# Calculated change in volume per atom and distance to the site's neighbours of point defects in crystals that contain silicon

Calculations with PET-OMat-S in UPET were carried out for 9 point defects in crystals that contain silicon. The table gives the resulting change in volume per atom and distance to the site's neighbours.

| crystal | crystal structure | defect | change in volume (%) | mean distance to neighbours (Å) |
|---|---|---|---|---|
| HfSiO4 | P-6m2 | N-doped, cell of 36 atoms | 0.5 | 1.68 |
| Si3Ge3N8 | Pm | C-doped, cell of 28 atoms | 1.0 | 1.85 |
| Si4SnC5 | Cm | B-doped, cell of 30 atoms | 1.6 | 1.95 |
| Si5Ge | P2/m | N-doped, cell of 24 atoms | -4.8 | 2.12 |
| Y2Si2O7 | C2/m | 25% Sc | -3.1 | 2.16 |
| WSiC2 | P3m1 | As-doped, −0.5% biaxial strain in the (0001) plane, cell of 32 atoms | 2.0 | 2.24 |
| OsSi | R3 | 25% Ir, +1% biaxial strain in the (111) plane | 0.7 | 2.42 |
| PdPtSi2 | P2_1/m | 25% Ge, −3% biaxial strain in the (010) plane | 2.0 | 2.66 |
| HfTaSi | Fmmm | W-doped, cell of 36 atoms | -0.5 | 3.07 |

At the two ends of the range in distance to the site's neighbours are N-doped HfSiO4, with 1.68 Å, and W-doped HfTaSi, with 3.07 Å. Sorting the crystals by distance to the site's neighbours does not bring out any consistent trend in the change in volume per atom.